For 11 crystals of space group P4/nmm, the table gives the mean nearest-neighbour distance, formation energy and density that PBEsol calculations in Quantum ESPRESSO yield. We take the mean atomic mass from the chemical formula. No calculation is needed for it.

```
crystal     mean nearest-neighbour distance (Å)  formation energy (eV/atom)  mean atomic mass (u)  density (g/cm³)
PdSiGe                                   2.5345                      -0.001                 69.05              7.1
VPdSi                                    2.5033                      -0.166                 61.82              7.3
AgBiTeO                                  2.6149                      -0.590                115.11              9.3
La2BiN                                   2.5985                      -1.331                125.20              7.8
Sb2PIO                                   2.5823                      -0.518                 83.48              5.4
GaBi                                     2.9550                       0.043                139.35              9.0
BaSrScTaO6                               2.1578                      -3.294                 54.69              6.8
Nb2CN                                    2.1981                      -0.925                 52.96              8.2
KCdSb                                    3.1409                      -0.393                 91.09              4.9
LaFeAsO                                  2.3229                      -1.844                 71.42              7.1
NaInSi                                   2.8690                       0.053                 55.30              3.8
```

- Of all entries, KCdSb has the largest mean nearest-neighbour distance, at 3.1409 Å, and BaSrScTaO6 the smallest mean nearest-neighbour distance, at 2.1578 Å.
- The mean atomic mass and the mean nearest-neighbour distance tend to rise together: a higher mean atomic mass usually comes with a larger mean nearest-neighbour distance.
- Compare Sb2PIO with NaInSi: the mean atomic mass is 83.48 u for Sb2PIO and 55.30 u for NaInSi, while the mean nearest-neighbour distance is 2.5823 Å and 2.8690 Å. So the crystal with the higher mean atomic mass here has the smaller mean nearest-neighbour distance.
- La2BiN and KCdSb also break the tendency: La2BiN has the higher mean atomic mass, 125.20 u against 91.09 u, but its mean nearest-neighbour distance of 2.5985 Å is smaller than the 3.1409 Å of KCdSb.
- Although the mean atomic mass of BaSrScTaO6 (54.69 u) almost equals that of NaInSi (55.30 u), their mean nearest-neighbour distances differ clearly: 2.1578 Å against 2.8690 Å.